Calculated change in volume per atom, distance to the site's neighbours and substitution energy for point defects in crystals that contain zinc

This covers 11 point defects in crystals that contain zinc. For each one the table gives change in volume per atom, distance to the site's neighbours and substitution energy, calculated with PBEsol in VASP.

```
crystal     crystal structure                      defect  change in volume (%)  mean distance to neighbours (Å)  substitution energy (eV)
ZnGa2S4                   I-4  Al-doped, cell of 35 atoms                  1.63                           2.2799                       0.9
MgZnTe2                 P-4m2  Ga-doped, cell of 32 atoms                  1.23                           2.7824                       1.0
CdZnS2                    R3m  Cu-doped, cell of 28 atoms                 -0.92                           2.3097                       1.8
ZnBeSi2As4                I-4  Hg-doped, cell of 32 atoms                  1.47                           2.5547                       0.9
ZnS               zinc blende  Sb-doped, cell of 32 atoms                  2.44                           2.5263                       3.3
Mg3ZnS4                 P-6m2  Al-doped, cell of 32 atoms                  0.69                           2.4431                       0.3
ZnCd3Se4                P-43m  In-doped, cell of 32 atoms                  2.60                           2.6492                       0.9
ZnPd6Pb                P4/mmm  Cd-doped, cell of 32 atoms                 -0.85                           2.8009                       0.2
Zn8Ag5                  I-43m  Cd-doped, cell of 26 atoms                  1.57                           2.8735                       0.1
Mg4ZnO5                  R-3m   N-doped, cell of 40 atoms                  0.33                           2.1114                       5.0
ZnAl                  WC type  In-doped, cell of 36 atoms                  1.61                           2.8800                       0.6
```

For change in volume per atom, In-doped ZnCd3Se4 is at the top with 2.60 %. Cu-doped CdZnS2 is at the bottom with -0.92 %. Distance to the site's neighbours and change in volume per atom don't seem related here. Neither one tells you much about the other.